### Table: mean nearest-neighbour distance, density and formation energy of crystals that contain cobalt

This table covers 14 crystals that contain cobalt. It shows mean nearest-neighbour distance, density and formation energy. These were computed with PBE, using Quantum ESPRESSO 7.5. These calculations do not show whether all of these crystals can be made. Some exist only on paper.

```
crystal,structure,mean nearest-neighbour distance (Å),density (g/cm³),formation energy (eV/atom)
Fe3CoB4,Imm2,1.96,7.0,-0.3601
AlCo3C,Pm-3m,2.01,7.0,-0.2184
ZnCo3C,Pm-3m,2.02,8.2,-0.0115
NbCoB,P-62m,2.28,8.2,-0.5402
V3Co4MoSi4,P-43m,2.36,6.1,-0.4621
V4Co4Si3Sn,P-43m,2.36,6.3,-0.3977
CoPdPt2Si4,Pm,2.37,9.7,-0.6165
CoSe2,Pa-3,2.41,7.3,-0.2634
Fe2Co2NiPt,P4/mmm,2.46,11.0,-0.0222
Fe4Co3Ni,P4/mmm,2.46,8.3,-0.0307
Co3NiCu4,P4/mmm,2.48,8.9,0.1510
V2MnCoBi2,R3m,2.50,9.9,0.2345
AlCoIrW,P4mm,2.55,14.3,-0.4196
Zr4Co4BiSb3,P-43m,2.64,8.5,-0.6578
```

In this table, density and formation energy show no clear relation. The density of NbCoB is 8.2 g/cm³. For Fe4Co3Ni, it is 8.3 g/cm³, nearly the same. But the formation energy values are -0.5402 eV/atom and -0.0307 eV/atom.